### Calculated minimum direct gap and mean nearest-neighbour distance of sheets that contain iodine

Table contents: minimum direct gap and mean nearest-neighbour distance of 10 sheets that contain iodine, from r2SCAN+rVV10 calculations performed with VASP.

```
crystal	form	minimum direct gap (eV)	mean nearest-neighbour distance (Å)
Hf2IBrN2	single layer	2.620	2.409
ZrIN	2 layers	2.160	2.456
Mg3ICl5	2 layers	5.618	2.537
ZrI2	2 layers	0.529	2.938
CdI2	4 layers	2.929	3.000
GeI2	single layer	2.769	3.005
PbIBr	single layer	3.482	3.104
BiTeI	2 layers	1.643	3.117
PbI2	single layer	3.294	3.235
TlI	2 layers	2.734	3.293
```

TlI has the largest mean nearest-neighbour distance in the table (3.293 Å), and Hf2IBrN2 has the smallest mean nearest-neighbour distance (2.409 Å). The data give no consistent trend linking minimum direct gap to mean nearest-neighbour distance.